**Crystals of three elements: mean nearest-neighbour distance and density of states near the Fermi level**

For 10 crystals of three elements, mean nearest-neighbour distance and density of states near the Fermi level were computed. The method was vdW-DF-cx, and the program was SIESTA. The table shows the results.

| crystal | mean nearest-neighbour distance (Å) | DOS within 0.2 eV of the Fermi level (states/eV per atom) |
|---|---|---|
| LiInGe (half-Heusler) | 2.7561 | 0.04 |
| TiMoN2 (Pmm2) | 2.1403 | 0.08 |
| AgInTe2 (R3m) | 2.7612 | 0.19 |
| Al3Cu3Ag2 (C2/m) | 2.5527 | 0.22 |
| LiIn2Pt (Heusler) | 2.8534 | 0.24 |
| Ti2CS (P6_3/mmc) | 2.2363 | 0.25 |
| MgCuO2 (P-6m2) | 2.0240 | 0.46 |
| AlNiCu2 (R-3m) | 2.5167 | 0.61 |
| TaNbP2 (P4/mmm) | 2.5213 | 0.70 |
| Rb2WCl6 (Fm-3m) | 2.6191 | 1.18 |

Here the mean nearest-neighbour distance says little about the density of states near the Fermi level. No clear trend is seen. The mean nearest-neighbour distance is almost equal for Al3Cu3Ag2 (2.5527 Å) and TaNbP2 (2.5213 Å). The density of states near the Fermi level is not: 0.22 states/eV per atom for Al3Cu3Ag2, 0.70 states/eV per atom for TaNbP2. LiIn2Pt has the largest mean nearest-neighbour distance in the table, 2.8534 Å. The smallest mean nearest-neighbour distance belongs to MgCuO2, with 2.0240 Å.